Here we compare 13 point defects in crystals that contain sulfur in terms of their gap between filled and empty levels and maximum atomic spin moment. The values were computed with PBE, using VASP 6.6.1.

```
crystal  crystal structure                                                                   defect  gap between filled and empty levels (eV)  max. spin moment of an atom (μB)
Cr2CdS4             spinel                                               Au-doped, cell of 28 atoms                                      0.00                             2.889
CdS                  I-4m2                            25% Mn, +2% biaxial strain in the (001) plane                                      0.46                             4.250
CsGaS2                C2/c                                        Cs interstitial, cell of 33 atoms                                      0.31                             0.246
InS                      –                                                          5.56% Sb, sheet                                      0.16                             0.164
MoSeS                    –                                                           12.5% P, sheet                                      0.07                             0.155
MgZnSeS               Pmm2                                                                 12.5% As                                      0.41                             0.300
MnPS3                    –                                      Mn vacancy, sheet, cell of 29 atoms                                      0.00                             4.175
Sn4Se7S                  –                        Sn vacancy (site 4 of 4), sheet, cell of 35 atoms                                      0.00                             0.340
Ga2SeS                   –  Se-on-Ga antisite (next to 1 Ga, 1 S and 2 Se), sheet, cell of 36 atoms                                      0.18                             0.317
CuAgS                 Pnma                                                                   25% Mn                                      0.00                             3.807
LiYS2                 R-3m                                                                   25% Ti                                      0.00                             0.756
SnS2                 Fd-3m                                             Sn vacancy, cell of 47 atoms                                      0.09                             0.377
ZnS               wurtzite                                               In-doped, cell of 36 atoms                                      0.00                             0.240
```

Knowing the maximum atomic spin moment of a crystal here tells us little about its gap between filled and empty levels, since the two do not appear to be related in any clear way. The maximum atomic spin moment spans a range from 0.155 μB for MoSeS with 12.5% P to 4.250 μB for CdS with 25% Mn.